### The calculated volume per atom, formation energy and density of states near the Fermi level of a set of crystals that contain gold

Using RPBE in VASP, we calculated the volume per atom, formation energy and density of states near the Fermi level of 6 crystals that contain gold, and the results are collected in the table below.

```
crystal       structure  volume per atom (Å³)  formation energy (eV/atom)  DOS within 0.2 eV of the Fermi level (states/eV per atom)
Ga2Au      antifluorite                 20.67                     -0.2407                                                      0.339
CuAuSn2            Pnnm                 22.28                     -0.0959                                                      0.344
Ag2AuSb            P3m1                 21.16                      0.1051                                                      0.348
GaAuSi     half-Heusler                 19.41                      0.0679                                                      0.359
Hf2Ga3Au3          Amm2                 18.45                     -0.3519                                                      0.532
Ti2AuPt          P4/mmm                 16.62                     -0.6077                                                      1.328
```

Of all the crystals here, Ag2AuSb has the highest formation energy, at 0.1051 eV/atom, and Ti2AuPt the lowest formation energy, at -0.6077 eV/atom. Where the formation energy is higher, the volume per atom is usually larger as well. One pair that breaks the pattern is Ag2AuSb and CuAuSn2. Although Ag2AuSb has a higher formation energy (0.1051 eV/atom, compared with -0.0959 eV/atom for CuAuSn2), its volume per atom is smaller (21.16 Å³, compared with 22.28 Å³).